Calculated values of density and volume per atom follow for 9 crystals of two elements. Method: PBE. Program: VASP. Mean atomic mass is not a calculated result. It follows from the formula.

| crystal | mean atomic mass (u) | density (g/cm³) | volume per atom (Å³) |
|---|---|---|---|
| CaLa3 (Fm-3m) | 114 | 4.93 | 38.5 |
| Cd2S5 (P1) | 55 | 2.67 | 34.3 |
| In3Cl (P6_3/mmc) | 95 | 5.50 | 28.7 |
| OsTe (CsCl type) | 159 | 14.22 | 18.6 |
| NbAg4 (P-3m1) | 105 | 9.80 | 17.8 |
| Cr2Pd (antifluorite) | 70 | 7.42 | 15.7 |
| Co2Ru (antifluorite) | 73 | 8.57 | 14.1 |
| AlH7 (Pm-3m) | 4 | 0.54 | 13.2 |
| TaO (P4/nmm) | 98 | 14.00 | 11.7 |

At the top of the range in density stands OsTe, with 14.22 g/cm³. At the bottom stands AlH7, with 0.54 g/cm³. On the whole, the mean atomic mass is higher where the density is higher. One exception: Co2Ru has a higher density than CaLa3, 8.57 g/cm³ against 4.93 g/cm³, but a lower mean atomic mass, 73 u against 114 u. Volume per atom explains it. For CaLa3 it is 38.5 Å³, for Co2Ru only 14.1 Å³. Since density is mean atomic mass divided by this volume, CaLa3 ends up less dense even with its heavier atoms.